Table of volume per atom and density for crystals that contain carbon

Calculated volume per atom and density of 10 crystals that contain carbon (PBE, VASP). The formula alone gives the mean atomic mass. It is not a calculated result.

| crystal | structure | volume per atom (Å³) | mean atomic mass (u) | density (g/cm³) |
|---|---|---|---|---|
| Ta5C | P-6m2 | 16.5 | 152.79 | 15.39 |
| HfMoC2 | P4/mmm | 11.4 | 74.62 | 10.89 |
| Zr2C | P6/mmm | 16.5 | 64.82 | 6.54 |
| Zr5TiC6 | P4/mmm | 12.6 | 48.00 | 6.31 |
| Si3C | Cmcm | 14.1 | 24.07 | 2.83 |
| Si5C3 | R3m | 13.0 | 22.06 | 2.83 |
| TiC3 | P4/mmm | 16.7 | 20.98 | 2.09 |
| SiC | P4_2/ncm | 12.4 | 20.05 | 2.68 |
| Si5C19 | P1 | 7.7 | 15.36 | 3.30 |
| B3C2 | Pn-3m | 6.3 | 11.29 | 2.98 |

Mean atomic mass and density tend to rise together. TiC3 is an exception: its mean atomic mass is higher than that of B3C2 (20.98 u against 11.29 u), yet its density is lower (2.09 g/cm³ against 2.98 g/cm³). Although its atoms are heavier, TiC3 is the less dense of the two. Its volume per atom, 16.7 Å³ against 6.3 Å³ for B3C2, accounts for this. The 4 crystals that contain silicon have a mean density of 2.91 g/cm³, the others one of 7.37 g/cm³. Ta5C has the highest density (15.39 g/cm³), TiC3 the lowest density (2.09 g/cm³).